### Computed electron affinity and minimum direct gap of films that contain indium

We run PBEsol calculations in SIESTA 5.4.2 on 9 films that contain indium and collect their electron affinity and minimum direct gap in the table below. The structures we start from come out of an earlier relaxation with r2SCAN, not with the method used here.

```
crystal           crystal structure   film  electron affinity (eV)  minimum direct gap (eV)
AlGaIn2P4(010)                   Cm  6.0 Å                   4.766                     0.64
AlGaInAs3(11-20)               P3m1  6.2 Å                   4.696                     0.63
GaInAsN(11-20)                 P3m1  7.5 Å                   4.423                     0.64
In3AsPN(11-20)                 P3m1  6.0 Å                   4.388                     0.63
InN(10-10)                 wurtzite  6.1 Å                   4.377                     0.79
InAlN2(11-20)                   R3m  9.9 Å                   4.152                     1.07
TaInO4(001)                    P2/c  7.8 Å                   3.963                     2.52
GaIn4As5(11-20)                 R3m  4.2 Å                   3.491                     1.88
ScInN2(11-20)                  P3m1  8.9 Å                   3.100                     1.33
```

When the minimum direct gap goes up, the electron affinity mostly goes down. Take AlGaIn2P4(010) and In3AsPN(11-20). The minimum direct gap of AlGaIn2P4(010) is larger, 0.64 eV against 0.63 eV, but its electron affinity, 4.766 eV, is larger than that of In3AsPN(11-20), 4.388 eV. Now look at TaInO4(001) and ScInN2(11-20), which give another exception. The minimum direct gap of TaInO4(001) is larger (2.52 eV versus 1.33 eV), but its electron affinity comes out larger than that of ScInN2(11-20) (3.963 eV versus 3.100 eV).